Computed minimum direct gap, electron affinity and ionisation energy of selected films that contain gallium

Table contents: minimum direct gap, electron affinity and ionisation energy of 8 films that contain gallium, from r2SCAN+rVV10 calculations performed with VASP 6.6.1. The calculations used structures relaxed at the PBE level.

```
crystal	crystal structure	film	minimum direct gap (eV)	electron affinity (eV)	ionisation energy (eV)
AlGa2N3(11-20)	P3m1	8.0 Å	2.00	3.9	5.85
GaAlN2(11-20)	P3m1	4.8 Å	1.86	3.8	5.69
GaN(10-10)	wurtzite	8.4 Å	1.80	4.1	5.91
GaAlSb2(11-20)	P3m1	8.8 Å	1.55	4.0	5.15
Al3GaSb3As(11-20)	R3m	10.8 Å	1.12	4.3	5.09
Ga3SbP2(010)	Imm2	18.2 Å	0.91	4.1	4.76
AlGaAsN(11-20)	R3m	5.3 Å	0.83	4.2	5.05
GaBP2(100)	P-4m2	15.8 Å	0.38	4.6	4.95
```

Crystals with a larger minimum direct gap tend to have a higher ionisation energy. AlGa2N3(11-20) deviates from this trend: its minimum direct gap (2.00 eV) exceeds that of GaN(10-10) (1.80 eV), yet its ionisation energy (5.85 eV) is lower than that of GaN(10-10) (5.91 eV). The 4 crystals that contain nitrogen have a mean minimum direct gap of 1.62 eV, against 0.99 eV for the remainder.